**Crystals of four elements: volume per atom and density**

The table below gives the volume per atom and density of 13 crystals of four elements, calculated with PET-OMat-S in UPET.

| crystal | structure | volume per atom (Å³) | density (g/cm³) |
|---|---|---|---|
| TiAlGa2P4 | Pm | 21.379 | 3.283 |
| Sr2H2BrCl | P4mm | 21.326 | 3.797 |
| MgScInC2 | P-4m2 | 16.380 | 4.219 |
| Sr2TiVO6 | P4/mmm | 12.099 | 5.079 |
| AlInB2Sb4 | P-4m2 | 25.273 | 5.342 |
| Sc2AlInN4 | P2/m | 11.177 | 5.343 |
| Sr2ZrSnO6 | Fm-3m | 14.203 | 5.626 |
| GaInAg2Te4 | I-4 | 33.377 | 5.663 |
| Zn3Cd4HgTe8 | C2 | 33.708 | 5.749 |
| ZnPbSeS | P4/mmm | 23.821 | 6.685 |
| Ba3HfTi2O9 | P4/mmm | 13.727 | 6.695 |
| SiGePb2C4 | P3m1 | 14.918 | 7.835 |
| Ni4PtSi2Ge | Pmm2 | 12.404 | 9.349 |

No clear relationship between the density and the volume per atom emerges from this table. Density is the mean atomic mass divided by the volume per atom. With mass in u and volume in Å³, multiplying by 1.6605 gives g/cm³.

These results do not establish that all the crystals listed can be made, and some of them exist only on paper.